We calculate the net spin moment per atom and formation energy of 17 crystals of three elements with PBE+U, running VASP, and collect the results in this table. We derive the mean atomic mass from the chemical formula, not from the calculations.

```
crystal    structure  net moment per atom (μB)  formation energy (eV/atom)  mean atomic mass (u)
Li5CrF8         R-3m                     0.214                      -3.172                    17
Li2CrO3         C2/c                     0.333                      -2.263                    19
Ni3PF12        Im-3m                     0.312                      -2.378                    27
CaCr7O12        Im-3                     1.000                      -2.279                    30
SrV3O7          Pmmn                     0.273                      -2.710                    32
Ni7SbO12          Cm                     0.351                      -0.984                    36
CdCoF4        I4_1/a                     0.000                      -2.397                    41
TaMnF6      P4_2/mcm                     0.500                      -3.149                    44
NiSnO3           R-3                     0.000                      -1.731                    45
La4Mn3O12        R-3                     0.474                      -2.956                    48
In2CoO4       spinel                     0.000                      -1.765                    50
Gd2Al12Pt     P4/nbm                     0.000                      -0.373                    56
Lu2Fe2O5        Pbam                     0.000                      -2.694                    60
GdZn10Ru2       Cmcm                     0.588                      -0.158                    78
Gd2Ga2Ni3       Pmma                     2.082                      -0.511                    90
Li2GdIn4        Pnma                     1.040                      -0.315                    90
EuRhAs2         Pnma                     0.000                      -0.807                   101
```

Across these crystals, the net spin moment per atom and the formation energy do not relate in any obvious pattern. Averaged over the 4 crystals that contain gadolinium, the net spin moment per atom comes to 0.927 μB. The other crystals give a mean of 0.266 μB.